## A computational survey of band gap, formation energy, maximum zone-centre phonon frequency without LO shift and minimum optical phonon frequency in crystals that contain selenium

Using the unnamed code at the r2SCAN level, we have calculated the band gap, formation energy, maximum zone-centre phonon frequency without LO shift and minimum optical phonon frequency of 11 crystals that contain selenium. The results are collected in the table below.

```
crystal,band gap (eV),formation energy (eV/atom),"max. phonon at Γ, no LO shift (cm⁻¹)",min. optical phonon at Γ (cm⁻¹)
RuSe2 (rutile),0.0,-0.21,284,-46.75
KNi2Se2 (I4/mmm),0.0,-0.59,226,-27.51
Cd5HgTe4Se2 (P3m1),0.4,-0.55,185,17.00
CdPbSe2 (P4/mmm),0.0,-0.61,118,20.70
Cd5Te2Se3 (R3m),0.6,-0.67,194,21.24
Al2Ag2SeS3 (C2),2.3,-0.88,438,29.91
CdSe (wurtzite),1.1,-0.76,184,33.93
BaYSe2F (P4/mmm),2.0,-2.88,423,47.16
CaSeO4 (Cmcm),4.6,-1.81,907,47.51
AlCuSeS (R3m),0.5,-0.79,530,60.09
Li2ZnSiSe2S2 (C2),2.7,-1.07,512,88.91
```

In broad terms, the band gap tends to be smaller where the formation energy is higher. One exception is Cd5HgTe4Se2 relative to CdPbSe2. The formation energy is -0.55 eV/atom for Cd5HgTe4Se2 and -0.61 eV/atom for CdPbSe2, but the band gap of Cd5HgTe4Se2, 0.4 eV, is larger than the 0.0 eV of CdPbSe2. Another deviation concerns Li2ZnSiSe2S2 and BaYSe2F. Although the formation energy of Li2ZnSiSe2S2 is higher (-1.07 eV/atom versus -2.88 eV/atom), its band gap is larger (2.7 eV versus 2.0 eV).

Phonon frequencies reported as negative correspond to imaginary modes, and such modes signify that the structure is unstable in this configuration.